Values of substitution energy, distance to the site's neighbours and change in volume per atom in bismuth-doped crystals that contain silicon

What follows is a table of substitution energy, distance to the site's neighbours and change in volume per atom for 10 bismuth-doped crystals that contain silicon, computed with r2SCAN in the unnamed code.

```
crystal     crystal structure                      defect  substitution energy (eV)  mean distance to neighbours (Å)  change in volume (%)
NiSi                    P2_13  Bi-doped, cell of 32 atoms                     3.187                             2.81                 7.509
PtSi                     Pnma  Bi-doped, cell of 32 atoms                     5.394                             2.95                 5.095
TiSi2                    Fddd  Bi-doped, cell of 36 atoms                     6.287                             2.93                 4.294
TiCoSi                  P-62m  Bi-doped, cell of 27 atoms                     3.129                             2.68                 3.901
Si4GeSn3                P-43m  Bi-doped, cell of 32 atoms                     1.260                             2.75                 2.663
Si5Ge3                    R3m  Bi-doped, cell of 32 atoms                     1.721                             2.65                 2.088
Si3GeC2                Cmc2_1  Bi-doped, cell of 24 atoms                     2.448                             2.67                 1.329
SiGeSn2                  P3m1  Bi-doped, cell of 32 atoms                     0.865                             2.77                 1.234
Si                       Ia-3  Bi-doped, cell of 64 atoms                     1.545                             2.68                 1.146
Cu2HgSiTe4              I-42m  Bi-doped, cell of 32 atoms                     1.133                             2.69                 0.488
```

- The change in volume per atom ranges from 0.488 % for Bi-doped Cu2HgSiTe4 up to 7.509 % for Bi-doped NiSi.
- On the whole, the substitution energy goes up with the change in volume per atom: where the change in volume per atom is larger, the substitution energy is mostly higher too.
- The tendency does not hold for Bi-doped NiSi and Bi-doped TiSi2. Although Bi-doped NiSi has a larger change in volume per atom (7.509 % against 4.294 %), its substitution energy (3.187 eV) is lower than that of Bi-doped TiSi2 (6.287 eV).
- The 4 crystals that contain germanium have a mean change in volume per atom of 1.829 %, the others one of 3.739 %.

The defects are neutral, and their energies refer to atoms exchanged with the pure elements.